## Results for crystals of space group Fm-3m that contain lithium: elastic constant C12, mean nearest-neighbour distance, Young's modulus and elastic constant C11

This table holds elastic constant C12, mean nearest-neighbour distance, Young's modulus and elastic constant C11 of 11 crystals of space group Fm-3m that contain lithium, each computed with MACE-MPA-0 using MACE.

```
crystal    C12 (GPa)  mean nearest-neighbour distance (Å)  Young's modulus (GPa)  C11 (GPa)
Ca2LiReO6       76.5                                 2.07                 113.82        155
Sr2LiReO6       71.7                                 2.10                 122.70        137
LiPb2IO6        71.5                                 2.12                  61.75        113
Li6FeCl8        23.3                                 2.54                  44.43         50
Li6ZnCl8        23.1                                 2.54                  44.38         49
Li6CdCl8        23.1                                 2.62                  45.15         50
Li6HgCl8        24.2                                 2.63                  44.18         49
CaLi6Cl8        21.8                                 2.64                  44.50         47
Li3Ga           18.8                                 2.76                  35.61         30
Li3In           18.6                                 2.90                  38.63         33
NaLi3            9.6                                 3.15                  11.73         12
```

The elastic constant C11 tends to fall as the mean nearest-neighbour distance rises, with some exceptions. The comparison between Li6CdCl8 and Li6ZnCl8 breaks the pattern. The mean nearest-neighbour distance is 2.62 Å for Li6CdCl8 and 2.54 Å for Li6ZnCl8, but the elastic constant C11 of Li6CdCl8, 50 GPa, is higher than the 49 GPa found for Li6ZnCl8.